## Tantalum-doped crystals: change in volume per atom, substitution energy and distance to the site's neighbours

For 19 tantalum-doped crystals, we calculated the change in volume per atom, substitution energy and distance to the site's neighbours with PET-MAD-S 1.6, using UPET, and collect the results here.

\begin{tabular}{lrrrrr}
\hline
crystal & crystal structure & defect & change in volume (\%) & substitution energy (eV) & mean distance to neighbours (Å) \\
\hline
KNbO3 & R3m & Ta-doped, cell of 35 atoms & -0.33 & -0.7 & 1.90 \\
RuWO5 & Pmma & Ta-doped, cell of 28 atoms & 1.25 & -2.5 & 1.96 \\
ReMoO6 & P4mm & Ta-doped, cell of 32 atoms & 1.91 & -2.8 & 1.97 \\
TiC & rock salt & Ta-doped, cell of 32 atoms & 0.54 & 0.1 & 2.19 \\
HfTiCN & R3m & Ta-doped, cell of 28 atoms & -0.87 & 1.1 & 2.22 \\
ZrHfNbN3 & Imm2 & Ta-doped, cell of 30 atoms & -0.61 & 1.6 & 2.25 \\
Hf5NbC6 & P-3m1 & Ta-doped, cell of 48 atoms & -0.04 & -0.2 & 2.25 \\
ZrHf3N4 & P4/mmm & Ta-doped, cell of 32 atoms & -0.81 & 1.9 & 2.26 \\
Hf4TiC2N3 & R3m & Ta-doped, cell of 30 atoms & -0.92 & 0.6 & 2.27 \\
ZrC & rock salt & Ta-doped, cell of 32 atoms & -1.26 & 0.4 & 2.29 \\
Ru & hcp & Ta-doped, cell of 36 atoms & 0.81 & -0.8 & 2.71 \\
YNbSi4 & Amm2 & Ta-doped, cell of 30 atoms & -0.16 & 0.3 & 2.72 \\
NbRu3 & Cu3Au type & Ta-doped, cell of 32 atoms & 0.01 & -0.2 & 2.74 \\
Mo & bcc & Ta-doped, cell of 32 atoms & 0.29 & -0.5 & 2.76 \\
ZrHfSbAs & P6\_3mc & Ta-doped, cell of 32 atoms & -0.95 & 2.2 & 2.77 \\
Au & bcc & Ta-doped, cell of 32 atoms & -0.34 & 0.2 & 2.81 \\
ScCo3B2 & P6/mmm & Ta-doped, cell of 36 atoms & -0.60 & 0.7 & 2.81 \\
ZrHf2Al & Pmm2 & Ta-doped, cell of 32 atoms & -0.68 & 0.4 & 3.06 \\
ZrHf5 & P-6m2 & Ta-doped, cell of 24 atoms & -1.00 & 0.5 & 3.15 \\
\hline
\end{tabular}

The highest substitution energy in the table belongs to Ta-doped ZrHfSbAs (2.2 eV), the lowest to Ta-doped ReMoO6 (-2.8 eV). On the whole, entries whose substitution energy is higher show a smaller change in volume per atom. Ta-doped ZrHfNbN3 runs against this trend: its substitution energy is higher than that of Ta-doped ZrC (1.6 eV against 0.4 eV), yet its change in volume per atom, at -0.61 %, is larger than the -1.26 % of Ta-doped ZrC. A further case is Ta-doped TiC against Ta-doped KNbO3. With 0.1 eV, Ta-doped TiC has the higher substitution energy (against -0.7 eV), but its change in volume per atom is larger, at 0.54 % compared with -0.33 %.

For the defect energies, atoms are exchanged with the pure elements, and every defect is neutral.